None of the numbers in this table were measured. They are the band gaps of 14 crystals that contain oxygen, computed with LDA (VWN) in FLEUR MaX-R8.1. These calculations start from structures that had already been relaxed, using r2SCAN+D3(BJ) rather than the method applied here. The mean atomic mass was not computed in the calculations but derived from the formula.

```
crystal  structure  mean atomic mass (u)  band gap (eV)
CuO2      I4_1/amd                  31.8           0.00
CuO2          Cmcm                  31.8           0.00
CoO2     CdI2 type                  30.3           0.00
SnO         Pmn2_1                  67.4           1.35
HgO           Pnma                 108.3           1.07
SiO2     CdI2 type                  20.0           6.34
SO2           Aea2                  21.4           2.54
Tl2O          R-3m                 141.6           0.48
PdO2     CdI2 type                  46.1           0.84
HgO         P3_221                 108.3           1.32
VClO          Pmmn                  34.1           0.00
CuO2        rutile                  31.8           0.00
BaO         P4/nmm                  76.7           3.47
PbO         P4/nmm                 111.6           1.21
```

Knowing the band gap of a crystal here tells us little about its mean atomic mass. If we separate the 3 crystals that contain copper from the rest, the mean band gap comes to 0.00 eV for that group and 1.69 eV for the others. Band gaps calculated with LDA (VWN) are usually smaller than measured ones.